For 9 crystals that contain titanium, the minimum optical phonon frequency, maximum zone-centre phonon frequency without LO shift and density were calculated with PBE in CP2K 2026.2, and the results are collected below.

```json
[
  {"crystal": "TiSiO4", "structure": "P-6m2", "min. optical phonon at Γ (cm⁻¹)": -44.95, "max. phonon at Γ, no LO shift (cm⁻¹)": 1157.31, "density (g/cm³)": 1.849},
  {"crystal": "Ti2CdN2", "structure": "P4mm", "min. optical phonon at Γ (cm⁻¹)": 47.13, "max. phonon at Γ, no LO shift (cm⁻¹)": 609.41, "density (g/cm³)": 4.676},
  {"crystal": "TiPbSeO2", "structure": "P4/mmm", "min. optical phonon at Γ (cm⁻¹)": -386.92, "max. phonon at Γ, no LO shift (cm⁻¹)": 350.55, "density (g/cm³)": 7.168},
  {"crystal": "Ti2Pt2SiGe", "structure": "P-4m2", "min. optical phonon at Γ (cm⁻¹)": 110.72, "max. phonon at Γ, no LO shift (cm⁻¹)": 328.90, "density (g/cm³)": 9.255},
  {"crystal": "LaTi2S4I", "structure": "P4/mmm", "min. optical phonon at Γ (cm⁻¹)": 38.00, "max. phonon at Γ, no LO shift (cm⁻¹)": 324.27, "density (g/cm³)": 3.787},
  {"crystal": "TiAlNi2", "structure": "Heusler", "min. optical phonon at Γ (cm⁻¹)": 115.96, "max. phonon at Γ, no LO shift (cm⁻¹)": 314.09, "density (g/cm³)": 6.220},
  {"crystal": "TiSnSe4", "structure": "I-4m2", "min. optical phonon at Γ (cm⁻¹)": -89.14, "max. phonon at Γ, no LO shift (cm⁻¹)": 308.97, "density (g/cm³)": 4.594},
  {"crystal": "TiZnIr2", "structure": "Heusler", "min. optical phonon at Γ (cm⁻¹)": 161.74, "max. phonon at Γ, no LO shift (cm⁻¹)": 240.30, "density (g/cm³)": 14.363},
  {"crystal": "TiW", "structure": "Cmmm", "min. optical phonon at Γ (cm⁻¹)": 147.27, "max. phonon at Γ, no LO shift (cm⁻¹)": 229.74, "density (g/cm³)": 11.917}
]
```

Of the crystals in the table, TiZnIr2 has the highest density, at 14.363 g/cm³, while TiSiO4 has the lowest, at 1.849 g/cm³. Crystals with a higher minimum optical phonon frequency tend to have a higher density as well. LaTi2S4I and TiPbSeO2 provide a counterexample. The minimum optical phonon frequency of LaTi2S4I is higher (38.00 cm⁻¹ against -386.92 cm⁻¹), but the density of LaTi2S4I is lower (3.787 g/cm³ against 7.168 g/cm³).

A negative frequency in this table does not describe a real vibration. It marks an imaginary frequency, which shows that the structure is not stable in this form.